We calculate the isotopically pure lattice thermal conductivity at 300 K, Young's modulus and elastic constant C11 of 11 crystals of four elements with PBEsol, using the unnamed code, and collect the results in the table below.

```
crystal      structure  lattice thermal conductivity at 300 K, single isotopes (W/(m K))  Young's modulus (GPa)  C11 (GPa)
Mg2Zn2CdSe5      I-4m2                                                                 7                   51.4         87
Cu2AgAsSe4       I-42m                                                                 1                   54.5         86
Cu2HgGeTe4       I-42m                                                                 3                   56.2         73
Mg2Zn3SeS4       I-4m2                                                                12                   64.6        111
GaCuHg2S4          I-4                                                                 2                   65.3         93
Al3Ga2InSb6       P3m1                                                                13                   67.9         89
Ga2In4As3P3       P3m1                                                                15                   82.1        111
Zn2GeSnAs4         I-4                                                                15                   89.6         96
Ga4SbAs2P          R3m                                                                20                   96.3        121
Ba3TiSn2O9       P-3m1                                                                 6                  250.7        297
B5SbAs3P           R3m                                                               259                  278.4        305
```

Of all entries, B5SbAs3P shows the highest isotopically pure lattice thermal conductivity at 300 K (259 W/(m K)) and Cu2AgAsSe4 the lowest (1 W/(m K)). As the Young's modulus rises, the isotopically pure lattice thermal conductivity at 300 K tends to rise too. Compare GaCuHg2S4 and Mg2Zn2CdSe5: the Young's modulus is 65.3 GPa for GaCuHg2S4 and 51.4 GPa for Mg2Zn2CdSe5, while the isotopically pure lattice thermal conductivity at 300 K is 2 W/(m K) and 7 W/(m K). So GaCuHg2S4 has the higher Young's modulus but a lower isotopically pure lattice thermal conductivity at 300 K. The 3 crystals that contain phosphorus have a mean isotopically pure lattice thermal conductivity at 300 K of 98 W/(m K). The others average 7 W/(m K). Keep in mind that the calculations say nothing about whether each crystal can actually be made, and some exist only on paper.